# Table of volume per atom, band gap and density for crystals with the rutile structure that contain oxygen

The table lists volume per atom, band gap and density for 8 crystals with the rutile structure that contain oxygen, calculated with r2SCAN+rVV10 in the unnamed code. Mean atomic masses come from the chemical formulas, not from the calculations.

\begin{tabular}{lrrrr}
\hline
crystal & volume per atom (Å³) & mean atomic mass (u) & band gap (eV) & density (g/cm³) \\
\hline
SiO2 & 7.75 & 20.03 & 6.6 & 4.29 \\
NiO2 & 8.62 & 30.23 & 0.0 & 5.82 \\
RuO2 & 10.32 & 44.36 & 0.0 & 7.14 \\
TiO2 & 10.34 & 26.62 & 2.2 & 4.28 \\
IrO2 & 10.53 & 74.74 & 0.0 & 11.78 \\
HfO2 & 12.48 & 70.16 & 4.5 & 9.33 \\
ZrO2 & 12.78 & 41.07 & 4.1 & 5.33 \\
PbO2 & 13.95 & 79.73 & 0.0 & 9.49 \\
\hline
\end{tabular}

The volume per atom is largest for PbO2 (13.95 Å³) and smallest for SiO2 (7.75 Å³). In this table, a higher mean atomic mass usually comes with a larger volume per atom. An exception: IrO2 has a higher mean atomic mass than ZrO2 (74.74 u against 41.07 u), yet its volume per atom is smaller (10.53 Å³ against 12.78 Å³). In the series TiO2 10.34 Å³, ZrO2 12.78 Å³, HfO2 12.48 Å³, where one element moves down its group, the volume per atom does not change in one direction only.